Each row gives one of 8 crystals of four elements. The columns hold the Young's modulus, maximum zone-centre phonon frequency without LO shift, mean nearest-neighbour distance and minimum optical phonon frequency, as calculated with PET-MAD-S 1.6 in UPET 0.3.1.

| crystal | Young's modulus (GPa) | max. phonon at Γ, no LO shift (cm⁻¹) | mean nearest-neighbour distance (Å) | min. optical phonon at Γ (cm⁻¹) |
|---|---|---|---|---|
| Al3Ga3Au2Ir2 (Pm) | 145.1 | 350 | 2.52 | 58 |
| GaIn2As2N (Imm2) | 91.7 | 430 | 2.35 | 48 |
| Si2Ge2SnC (Cm) | 131.9 | 714 | 2.14 | 87 |
| Ta2NbWO8 (Imm2) | 274.4 | 754 | 1.99 | 112 |
| TiNb2CN2 (Imm2) | 352.7 | 628 | 2.16 | 125 |
| Mg2Zn3Te4Se (Imm2) | 51.9 | 315 | 2.64 | 41 |
| K2Mg2SbP (P3m1) | 31.3 | 315 | 2.90 | 35 |
| AlInCdTe4 (I-4) | 40.2 | 317 | 2.69 | 50 |

TiNb2CN2 has the highest Young's modulus in the table, at 352.7 GPa. K2Mg2SbP has the lowest, at 31.3 GPa. Sorting by Young's modulus roughly sorts by minimum optical phonon frequency in the same direction. The match is not exact. Al3Ga3Au2Ir2 has a higher Young's modulus than Si2Ge2SnC, at 145.1 GPa against 131.9 GPa. Yet its minimum optical phonon frequency is lower, at 58 cm⁻¹ against 87 cm⁻¹.